# Calculated density, formation energy, band gap and volume per atom of crystals that contain scandium

The following table gives the density, formation energy, band gap and volume per atom of 11 crystals that contain scandium, as calculated with optB86b-vdW in VASP.

```
crystal            density (g/cm³)  formation energy (eV/atom)  band gap (eV)  volume per atom (Å³)
Sc3Ga2N5 (I4/mmm)             5.34                       -1.36          0.231                10.713
Sc3Ga3WO12 (R3)               5.75                       -2.76          3.240                10.932
ScBN2 (P-6m2)                 3.18                       -0.06          0.000                10.943
Y2Sc5AlN8 (C222)              4.72                       -1.89          0.189                11.899
Sc3In2N5 (I4/mmm)             6.04                       -1.22          0.344                11.944
Y2Sc5GaN8 (C222)              5.04                       -1.77          0.353                12.043
ScInN2 (R-3m)                 6.46                       -0.98          1.869                12.061
Y2Sc5InN8 (C222)              5.28                       -1.77          0.495                12.362
YScIn2N4 (Pmm2)               6.76                       -0.94          1.365                12.879
Sc4Al3Ru (Im-3m)              4.12                       -0.51          0.000                18.246
Y3ScO (Pm-3m)                 4.84                       -1.24          0.000                22.475
```

Crystals with a higher density generally also had a larger band gap. This did not hold for Sc3Ga2N5 and Y2Sc5GaN8. The density of Sc3Ga2N5, 5.34 g/cm³, exceeded that of Y2Sc5GaN8, 5.04 g/cm³, but the band gap of Sc3Ga2N5 was smaller, at 0.231 eV against 0.353 eV. For the series Y2Sc5AlN8 0.189 eV, Y2Sc5GaN8 0.353 eV, Y2Sc5InN8 0.495 eV, which differed only in one element taken from successive periods of the same group, the band gap increased each time.